# Crystals that contain platinum: maximum atomic spin moments

For 13 crystals that contain platinum, the maximum atomic spin moments were calculated with r2SCAN in VASP 6.6.1. The values are given below. Prior to these calculations, all structures had been relaxed with PBEsol. Values of mean atomic mass follow directly from the chemical formula.

```
crystal             mean atomic mass (u)  max. spin moment of an atom (μB)
Co2PdPt3Si3 (Amm2)                    99                               1.5
CoNi2Pt (R-3m)                        93                               2.0
Co4NiCu2Pt (P2/m)                     77                               2.0
CoPt (P2/m)                          127                               2.1
Co5Ni2Pt3 (P3m1)                     100                               2.1
CoNi2Pt3 (P2/m)                      127                               2.1
Fe3Co4Pt (Cmmm)                       75                               3.0
Fe2PtRu (P4/mmm)                     102                               3.1
MnFe3NiPt (P4mm)                      79                               3.1
CrFePt2 (P4/mmm)                     125                               3.3
Mn6PtRuC2 (P4/mmm)                    65                               3.3
MnCoNiPt (Imma)                       92                               3.6
MnPt7 (Cmmm)                         178                               4.0
```

Maximum atomic spin moment: maximum for MnPt7 (4.0 μB), minimum for Co2PdPt3Si3 (1.5 μB). In this set, the mean atomic mass and the maximum atomic spin moment appear unrelated.